The band gaps shown for these 18 crystals of space group R3m that contain phosphorus are calculated values, obtained with revTPSS in VASP 6.6.1. Before these calculations, the crystal structures were relaxed with r2SCAN. One column stands apart: the mean atomic mass follows from the composition, not from the calculations.

| crystal | mean atomic mass (u) | band gap (eV) |
|---|---|---|
| Cs4ZnAsP | 100.4 | 1.03 |
| In2SbP | 95.6 | 0.00 |
| In4Sb2PN | 93.5 | 0.00 |
| GaIn6As6P | 88.5 | 0.00 |
| In5As2P2N | 80.0 | 0.00 |
| Al3Ga2Sb4P | 73.8 | 0.19 |
| AlInSbP | 73.6 | 0.27 |
| Rb4ZnAsP | 73.3 | 0.89 |
| Ga4Sb2PN | 70.9 | 0.00 |
| GaIn3P4 | 67.3 | 0.63 |
| Ga5As2P2N | 57.4 | 0.00 |
| Al5SbAs3P | 51.2 | 0.46 |
| Al4Sb2PN | 49.6 | 0.00 |
| Al7Sb2As2P3 | 48.2 | 0.34 |
| Al4SbAsP2 | 45.8 | 0.32 |
| B4Sb2PN | 41.5 | 0.00 |
| Na4ZnAsP | 37.6 | 0.87 |
| Al5As2P2N | 36.1 | 0.15 |

The mean atomic mass of AlInSbP is 73.6 u, almost that of Rb4ZnAsP, 73.3 u. Their band gaps, 0.27 eV and 0.89 eV, are clearly apart. Knowing the mean atomic mass of a crystal here says little about its band gap. Averaged over the 3 crystals that contain zinc, the band gap comes to 0.93 eV. For the others it is 0.16 eV.